Calculated mean nearest-neighbour distance and formation energy of crystals that contain platinum

I calculated the mean nearest-neighbour distance and formation energy of 13 crystals that contain platinum with PBEsol, running SIESTA, and set out the values in the table below. The mean atomic mass is derived from the formula of each crystal and not from the calculations.

<table>
<tr><th>crystal</th><th>structure</th><th>mean atomic mass (u)</th><th>mean nearest-neighbour distance (Å)</th><th>formation energy (eV/atom)</th></tr>
<tr><td>SrCaPt6O8</td><td>Pm-3</td><td>89.14</td><td>2.1126</td><td>-1.233</td></tr>
<tr><td>CoNiPt2Si4</td><td>Pm</td><td>77.52</td><td>2.3086</td><td>-0.683</td></tr>
<tr><td>PdPt3TeSe3</td><td>Pm</td><td>132.02</td><td>2.4715</td><td>-0.069</td></tr>
<tr><td>PdPtGe2</td><td>Pmn2_1</td><td>111.69</td><td>2.5015</td><td>-0.473</td></tr>
<tr><td>PdPt3Ge4</td><td>Pm</td><td>122.77</td><td>2.5043</td><td>-0.466</td></tr>
<tr><td>Al4NiPt3</td><td>R3</td><td>93.98</td><td>2.5124</td><td>-0.942</td></tr>
<tr><td>Al3CoPtRh</td><td>Immm</td><td>72.98</td><td>2.5257</td><td>-0.864</td></tr>
<tr><td>LuCu4Pt</td><td>F-43m</td><td>104.04</td><td>2.5699</td><td>-0.433</td></tr>
<tr><td>Cu7Ag2Pt3</td><td>P-4m2</td><td>103.82</td><td>2.6028</td><td>-0.036</td></tr>
<tr><td>Zn3Pt3As2</td><td>Pmm2</td><td>116.40</td><td>2.6227</td><td>-0.166</td></tr>
<tr><td>CuPt7</td><td>Fm-3m</td><td>178.64</td><td>2.7454</td><td>-0.074</td></tr>
<tr><td>AuPt</td><td>CsCl type</td><td>196.03</td><td>2.7558</td><td>0.130</td></tr>
<tr><td>AuPd2Pt12</td><td>C2/m</td><td>183.38</td><td>2.7585</td><td>0.000</td></tr>
</table>

There is a tendency, though not a strict one, for the formation energy to increase with the mean atomic mass. Consider PdPt3Ge4 and Cu7Ag2Pt3. The mean atomic mass is 122.77 u for PdPt3Ge4 and 103.82 u for Cu7Ag2Pt3, so PdPt3Ge4 has the higher mean atomic mass. Its formation energy, however, is lower: -0.466 eV/atom, as against -0.036 eV/atom.